Computed change in volume per atom, substitution energy and distance to the site's neighbours for a set of titanium-doped crystals that contain phosphorus

The following data cover 10 titanium-doped crystals that contain phosphorus. For each crystal they give the change in volume per atom, substitution energy and distance to the site's neighbours, calculated with MACE-MPA-0 in MACE 0.3.16.

| crystal | crystal structure | defect | change in volume (%) | substitution energy (eV) | mean distance to neighbours (Å) |
|---|---|---|---|---|---|
| GaIn2As2P | Imm2 | Ti-doped, cell of 30 atoms | -1.17 | 0.17 | 2.5064 |
| TaNbP2 | Imm2 | Ti-doped, cell of 36 atoms | -0.11 | -0.54 | 2.4903 |
| Ta2NbP3 | Amm2 | Ti-doped, cell of 30 atoms | -0.08 | -0.53 | 2.4816 |
| Ga4In2As5P | Pm | Ti-doped, cell of 24 atoms | -1.46 | 0.06 | 2.4786 |
| CdGeP2 | I-42d | Ti-doped, cell of 32 atoms | -0.94 | -0.39 | 2.4235 |
| GaIn3P4 | Amm2 | Ti-doped, cell of 32 atoms | -1.04 | -0.21 | 2.4223 |
| AlTlAsP | R3m | Ti-doped, cell of 32 atoms | -1.11 | -1.50 | 2.4222 |
| GaP | wurtzite | Ti-doped, cell of 36 atoms | 0.32 | 0.22 | 2.4015 |
| AlGa4InP6 | P3m1 | Ti-doped, cell of 36 atoms | 0.24 | 0.24 | 2.3969 |
| LuPO4 | I4_1/amd | Ti-doped, cell of 36 atoms | -2.94 | 3.62 | 2.2014 |

The substitution energy and the change in volume per atom do not appear to be related in any clear way in these data. At 0.32 %, the change in volume per atom of Ti-doped GaP is the largest in the set. At -2.94 %, that of Ti-doped LuPO4 is the smallest. The defect energies assume exchange of atoms with the pure elements. The defects themselves are neutral.